**Crystals that contain carbon: volume per atom and Young's modulus**

For 8 crystals that contain carbon, the volume per atom and Young's modulus given below were calculated at the PBEsol level using VASP. The mean atomic mass requires no calculation beyond the formula and is given for reference.

| crystal | volume per atom (Å³) | mean atomic mass (u) | Young's modulus (GPa) |
|---|---|---|---|
| MgSc6CdC2 (Fm-3m) | 18.78 | 43 | 122 |
| Sc3CdC (Pm-3m) | 18.42 | 52 | 128 |
| Si2GeC (I2_12_12_1) | 15.23 | 35 | 220 |
| Si3SnC2 (P321) | 14.48 | 38 | 226 |
| TaSi3C4 (P3m1) | 11.31 | 39 | 298 |
| HfC (NiAs type) | 12.91 | 95 | 350 |
| ZrNb2CN2 (Immm) | 11.29 | 53 | 392 |
| SiGe2C5 (I-42m) | 9.74 | 29 | 460 |

The Young's modulus ranges from 122 GPa for MgSc6CdC2 to 460 GPa for SiGe2C5. Crystals with a larger volume per atom tend to have a lower Young's modulus. The tendency does not hold for HfC and TaSi3C4. Although HfC has a larger volume per atom (12.91 Å³, against 11.31 Å³ for TaSi3C4), its Young's modulus of 350 GPa is higher than the 298 GPa of TaSi3C4.